Density of states near the Fermi level and defect formation energy for a set of point defects in crystals that contain bismuth

The following table collects the calculated density of states near the Fermi level and defect formation energy of 9 point defects in crystals that contain bismuth. The calculations were carried out in GPAW 26.7.0 at the PBE level.

```
crystal,crystal structure,defect,DOS within 0.4 eV of the Fermi level (states/eV per atom),defect formation energy (eV)
YRuBi,half-Heusler,"Bi vacancy, cell of 23 atoms",1.007,2.915
BiSb3Te6,Cm,"Sb vacancy (site 2 of 3), cell of 29 atoms",0.241,1.258
CaZn2BiAs,P3m1,"Bi interstitial, cell of 31 atoms",0.173,2.657
InAu2BiSb2,R3m,"Sb vacancy (10-fold site), cell of 23 atoms",0.447,0.269
Pt3Bi2S2,I2_13,"Bi vacancy, cell of 27 atoms",0.280,1.262
Ga2InBi3,P3m1,"Bi vacancy (next to 3 Ga and 1 In), cell of 23 atoms",0.353,1.379
MgSnBi2,R3m,"Bi vacancy (next to 3 Mg and 1 Sn), cell of 27 atoms",0.257,0.745
CuBiTeO,P4/nmm,"Te vacancy, cell of 31 atoms",0.151,2.076
GaInBiAs,Pmm2,"In-on-Bi antisite, +2.4% biaxial strain in the (100) plane, cell of 32 atoms",0.203,0.224
```

Of all crystals listed, the Bi vacancy in YRuBi has the highest density of states near the Fermi level (1.007 states/eV per atom) and the Te vacancy in CuBiTeO the lowest (0.151 states/eV per atom). A relation between the defect formation energy and the density of states near the Fermi level is not apparent from these data. The defect energies are for neutral defects, with atoms exchanged with the pure elements.